This entry collects volume per atom, shear modulus and transverse speed of sound for 7 crystals of space group Cmcm. None of the values is measured: I calculated all of them in MACE with MACE-MPA-0.

```
crystal	volume per atom (Å³)	shear modulus (GPa)	transverse speed of sound (km/s)
CsLuCdS3	29.101	14.7	1.732
SnSbClO2	18.488	18.1	1.810
Pt3Si2	15.266	63.1	2.126
Hf2ZnO5	13.758	52.0	2.620
SrCaZnN2	17.915	35.4	2.940
SrTi2PbO6	12.420	86.3	3.642
Ta2NbC3	11.271	206.0	4.135
```

Of the crystals listed, Ta2NbC3 has the highest shear modulus, 206.0 GPa, and CsLuCdS3 the lowest, 14.7 GPa. On the whole, the volume per atom is smaller where the shear modulus is higher. The tendency does not hold for Pt3Si2 and Hf2ZnO5: with 63.1 GPa the shear modulus of Pt3Si2 is higher than the 52.0 GPa of Hf2ZnO5, while the volume per atom of Pt3Si2, 15.266 Å³, is larger than that of Hf2ZnO5, 13.758 Å³.